# Table of band gap, ionisation energy and electron affinity across single layers

This memo covers 11 single layers. Their band gap, ionisation energy and electron affinity come from HSE06+D3(BJ) calculations run in the unnamed plane-wave code and are given in the table that follows. Structural relaxation was done separately, with r2SCAN+D3(BJ), ahead of the calculations reported here.

```
crystal       band gap (eV)  ionisation energy (eV)  electron affinity (eV)
Hf2Te3S                 0.3                   4.956                     4.7
TiGeTe6                 0.8                   4.998                     4.2
In2Bi2Sb2Te9            0.7                   5.376                     4.6
Al2GaTe3                2.4                   5.397                     3.0
HfTi2Se6                0.5                   5.606                     5.1
GeBiTe3                 1.6                   5.644                     4.0
Nb3ReSe8                0.6                   5.729                     5.2
Ge3As2P                 2.3                   5.867                     3.6
Sn2O3                   2.9                   5.880                     3.0
ScSiSe3                 2.2                   6.783                     4.6
Pt2Sn3S10               2.6                   7.019                     4.4
```

Sorting by band gap and by electron affinity gives broadly opposite orders, since crystals with a larger band gap tend to have a smaller electron affinity. A counterexample: Nb3ReSe8 (band gap 0.6 eV, electron affinity 5.2 eV) and Hf2Te3S (band gap 0.3 eV, electron affinity 4.7 eV). The band gap of Nb3ReSe8 is larger, yet its electron affinity is larger.